### Computed mean nearest-neighbour distance, minimum direct gap and electron affinity of films that contain gallium

Calculated mean nearest-neighbour distance, minimum direct gap and electron affinity of 9 films that contain gallium are collected in the table. All values were obtained with PBEsol in VASP.

\begin{tabular}{lrrrrr}
\hline
crystal & crystal structure & film & mean nearest-neighbour distance (Å) & minimum direct gap (eV) & electron affinity (eV) \\
\hline
Ga3Sb2As(100) & I-4m2 & 10.6 Å & 2.54 & 0.377 & 4.2 \\
GaSb(10-10) & – & 8 Å, Sb at the surface & 2.61 & 0.625 & 4.1 \\
Ga4InP5(010) & Cm & 7.8 Å & 2.35 & 1.344 & 4.2 \\
Ga3InAs2P2(010) & Cm & 8.0 Å & 2.39 & 1.440 & 4.1 \\
AlGa3InP5(11-20) & R3m & 7.8 Å & 2.35 & 1.555 & 4.2 \\
Al2GaN3(11-20) & P3m1 & 9.4 Å & 1.86 & 2.219 & 3.5 \\
Al4GaP5(11-20) & R3m & 3.9 Å & 2.29 & 2.227 & 3.9 \\
AlGa2N3(100) & Cmc2\_1 & 14.2 Å & 1.89 & 2.359 & 3.7 \\
Ga3AsN2(100) & Imm2 & 3.4 Å & 1.94 & 2.526 & 3.3 \\
\hline
\end{tabular}

Where the electron affinity is larger, the minimum direct gap is usually smaller. AlGa3InP5(11-20) departs from this trend. Its electron affinity is larger than that of GaSb(10-10) (4.2 eV against 4.1 eV), yet its minimum direct gap is larger (1.555 eV against 0.625 eV). The mean electron affinity is 3.5 eV among the 3 crystals that contain nitrogen and 4.1 eV among the rest.